## Calculated distance to the site's neighbours and change in volume per atom of point defects in crystals that contain platinum

The table below lists the distance to the site's neighbours and change in volume per atom of 6 point defects in crystals that contain platinum, all calculated with PBE+D3(BJ) in VASP.

| crystal | crystal structure | defect | mean distance to neighbours (Å) | change in volume (%) |
|---|---|---|---|---|
| Pt3TeSe5 | P3m1 | 20% P | 2.438 | -3.142 |
| Pt4Te3Se5 | P3m1 | As-doped, cell of 36 atoms | 2.508 | -0.835 |
| TiPt2Se4S2 | P3m1 | 6.25% As | 2.500 | -0.758 |
| PtTeS | P3m1 | P-doped, cell of 27 atoms | 2.458 | -0.295 |
| ZrPtTeSe3 | P3m1 | Bi-doped, cell of 24 atoms | 2.750 | 0.180 |
| Pt5Te2Se3S5 | Cm | 10% Bi | 2.848 | 5.398 |

Of the crystals in the table, Pt5Te2Se3S5 with 10% Bi has the largest change in volume per atom (5.398 %) and Pt3TeSe5 with 20% P has the smallest change in volume per atom (-3.142 %). Broadly speaking, the change in volume per atom and the distance to the site's neighbours rise together, though there are some exceptions. P-doped PtTeS and As-doped Pt4Te3Se5 are a case where the tendency fails, since P-doped PtTeS has the larger change in volume per atom (-0.295 % compared with -0.835 %) but a distance to the site's neighbours that is smaller (2.458 Å compared with 2.508 Å). For the 3 crystals that contain sulfur, the average change in volume per atom comes to 1.448 %, against -1.266 % for the remaining crystals.